For this table we took 14 films that contain barium and ran PBEsol calculations in GPAW to get their density of states near the Fermi level and mean nearest-neighbour distance.

| crystal | crystal structure | film | DOS within 0.2 eV of the Fermi level (states/eV per atom) | mean nearest-neighbour distance (Å) |
|---|---|---|---|---|
| Ba2N(11-20) | R-3m | 7.9 Å | 0.382 | 2.5002 |
| Ba2Bi(100) | I4/mmm | 7.8 Å | 0.863 | 3.5508 |
| KBaSr2(010) | – | 13 Å, K at the surface | 1.159 | 4.0799 |
| BaAl4(100) | I4/mmm | 6.8 Å | 0.634 | 2.8504 |
| BaCu2SbAs(101) | – | 8 Å, Sb at the surface | 0.466 | 2.6093 |
| Ba3Al2Si2(100) | Immm | 4.3 Å | 1.064 | 2.8042 |
| Ba5Mg3In2Ge5(100) | – | 12 Å, In at the surface | 0.371 | 2.9984 |
| BaPb(001) | Cmcm | 12.0 Å | 0.687 | 3.3444 |
| BaZn2Sn2(100) | P4/nmm | 4.7 Å | 0.391 | 2.8077 |
| Ba3Sc2Si10(11-20) | – | 10 Å, Sc at the surface | 0.504 | 2.6818 |
| BaSrSi4(100) | I-4m2 | 6.7 Å | 0.445 | 2.6218 |
| Ba2P(10-11) | R-3m | 3.9 Å | 0.773 | 3.0245 |
| Ba2Mg(101) | I4/mcm | 14.0 Å | 1.601 | 3.6118 |
| BaSi(001) | – | 10 Å, Ba at the surface | 0.761 | 2.8727 |

When we lined up mean nearest-neighbour distance against density of states near the Fermi level, the crystals with a larger mean nearest-neighbour distance mostly had a higher density of states near the Fermi level too, though not in every case. Ba5Mg3In2Ge5(100) and Ba3Sc2Si10(11-20) were among the cases that broke the trend. With 2.9984 Å, Ba5Mg3In2Ge5(100) had a mean nearest-neighbour distance that was larger than the 2.6818 Å of Ba3Sc2Si10(11-20), and still its density of states near the Fermi level of 0.371 states/eV per atom was lower than the 0.504 states/eV per atom of Ba3Sc2Si10(11-20). Ba3Al2Si2(100) had a mean nearest-neighbour distance of 2.8042 Å and BaZn2Sn2(100) one of 2.8077 Å, nearly equal, yet the density of states near the Fermi level of Ba3Al2Si2(100) was 1.064 states/eV per atom and that of BaZn2Sn2(100) was 0.391 states/eV per atom. Of all the crystals, Ba2Mg(101) had the highest density of states near the Fermi level, 1.601 states/eV per atom, and Ba5Mg3In2Ge5(100) had the lowest density of states near the Fermi level, 0.371 states/eV per atom.